**Table of ionisation energy, electron affinity and band gap for films that contain nitrogen**

Listed below are 11 films that contain nitrogen together with their ionisation energy, electron affinity and band gap. All values were calculated with optB86b-vdW using VASP. The crystal structures had been relaxed with PBEsol before these calculations.

\begin{tabular}{lrrrrr}
\hline
crystal & crystal structure & film & ionisation energy (eV) & electron affinity (eV) & band gap (eV) \\
\hline
NaN3(100) & C2/m & 11.8 Å & 5.66 & 1.602 & 4.06 \\
BaCSNCl(010) & P2\_1/m & 11.4 Å & 5.70 & 1.845 & 3.86 \\
GaInAsN(11-20) & P3m1 & 3.7 Å & 5.44 & 3.726 & 1.71 \\
ScInN2(001) & I4\_1/amd & 9.1 Å & 3.98 & 3.776 & 0.21 \\
Zn7Al7P5S7N2(11-20) & – & 13 Å, N at the surface & 5.52 & 3.790 & 1.73 \\
AlGa2N3(11-20) & P3m1 & 9.5 Å & 5.90 & 4.042 & 1.86 \\
Al6AsP4N(100) & – & 8 Å, N at the surface & 5.41 & 4.081 & 1.33 \\
GaN(110) & zinc blende & 20.7 Å & 5.97 & 4.400 & 1.57 \\
Ga3InN4(010) & Cm & 8.2 Å & 5.78 & 4.664 & 1.12 \\
Ge2SiN4(010) & P2\_1/m & 7.6 Å & 6.08 & 5.156 & 0.93 \\
GaAgBrN(11-20) & R3m & 10.0 Å & 6.35 & 5.645 & 0.71 \\
\hline
\end{tabular}

Crystals with a higher ionisation energy tend to have a larger electron affinity as well. An exception is found for BaCSNCl(010) and Al6AsP4N(100): the ionisation energy of BaCSNCl(010) is higher (5.70 eV against 5.41 eV), yet its electron affinity is smaller (1.845 eV against 4.081 eV). Among the listed crystals, the ionisation energy is highest for GaAgBrN(11-20), at 6.35 eV, and lowest for ScInN2(001), at 3.98 eV. The 3 crystals that contain indium have a mean ionisation energy of 5.07 eV, the others one of 5.82 eV.